Runs in SIESTA with PBEsol gave the elastic constant C13, density of states near the Fermi level and Debye temperature of the 10 crystals of space group P4/mmm listed in the table.

\begin{tabular}{lrrr}
\hline
crystal & C13 (GPa) & DOS within 0.2 eV of the Fermi level (states/eV per atom) & elastic Debye temperature (K) \\
\hline
CrWO6 & 59.7 & 0.408 & 668.37 \\
KRu2BiO6 & 146.4 & 0.588 & 474.36 \\
TaSF2 & 20.6 & 0.435 & 372.67 \\
InNi2Cu & 149.9 & 0.358 & 376.73 \\
CuAg & 129.2 & 0.283 & 295.09 \\
VMoC2 & 153.3 & 0.539 & 826.62 \\
MgSnS2 & 19.2 & 0.059 & 362.43 \\
LiBi & 26.6 & 0.325 & 162.19 \\
TaCo2Rh & 203.0 & 0.868 & 484.95 \\
MgSnSe2 & 18.2 & 0.079 & 289.79 \\
\hline
\end{tabular}

A higher density of states near the Fermi level tended to go with a higher elastic constant C13 in this table. TaSF2 and CuAg were one exception. Although TaSF2 had the higher density of states near the Fermi level (0.435 states/eV per atom, against 0.283 states/eV per atom for CuAg), its elastic constant C13 of 20.6 GPa was lower than the 129.2 GPa of CuAg. The highest elastic constant C13 in the table was found for TaCo2Rh, at 203.0 GPa. The lowest elastic constant C13 was that of MgSnSe2, at 18.2 GPa.